## Results for films with (10-10) faces: band gap, electron affinity and ionisation energy

The table below lists the band gap, electron affinity and ionisation energy of 14 films with (10-10) faces, calculated with PBE in Quantum ESPRESSO.

| crystal | crystal structure | film | band gap (eV) | electron affinity (eV) | ionisation energy (eV) |
|---|---|---|---|---|---|
| SiC(10-10) | wurtzite | 8.0 Å, H-capped | 3.00 | 1.982 | 4.98 |
| Lu2Sc4Al3N9(10-10) | – | 8 Å, Lu at the surface | 0.50 | 2.917 | 3.41 |
| ZnS(10-10) | P6_3mc | 4.4 Å | 0.74 | 4.226 | 4.97 |
| K2TiF6(10-10) | P-3m1 | 15.1 Å | 4.75 | 2.661 | 7.41 |
| Rb2SnF6(10-10) | P-3m1 | 10.7 Å | 5.34 | 2.089 | 7.43 |
| Cd3Te2S(10-10) | – | 12 Å, S at the surface | 0.95 | 4.579 | 5.53 |
| InSb(10-10) | wurtzite | 8.1 Å | 0.71 | 3.900 | 4.61 |
| CuCl(10-10) | wurtzite | 13.2 Å | 1.10 | 4.247 | 5.35 |
| In2AsP(10-10) | – | 8 Å, P at the surface | 0.97 | 4.306 | 5.28 |
| VGaC2(10-10) | P6_3mc | 11.4 Å | 0.20 | 3.673 | 3.87 |
| AlN(10-10) | wurtzite | 13.5 Å | 2.68 | 2.951 | 5.63 |
| ZnO(10-10) | – | 11 Å, Zn at the surface | 0.94 | 4.883 | 5.82 |
| GaInS3(10-10) | R32 | 3.7 Å | 1.77 | 4.518 | 6.29 |
| ZnSe(10-10) | wurtzite | 10.5 Å | 1.64 | 4.037 | 5.68 |

The band gap ranges from 0.20 eV for VGaC2(10-10) to 5.34 eV for Rb2SnF6(10-10). The ionisation energy and the band gap tend to rise together: where the ionisation energy is higher, the band gap is mostly larger too. The comparison of ZnO(10-10) with SiC(10-10) departs from the trend: the ionisation energy is 5.82 eV for ZnO(10-10) and 4.98 eV for SiC(10-10), but the band gap is 0.94 eV and 3.00 eV, so ZnO(10-10) has the smaller value. The band gap of SiC(10-10) is 3.00 eV and that of ZnS(10-10) is 0.74 eV, a clear difference, even though their ionisation energy is nearly equal at 4.98 eV and 4.97 eV.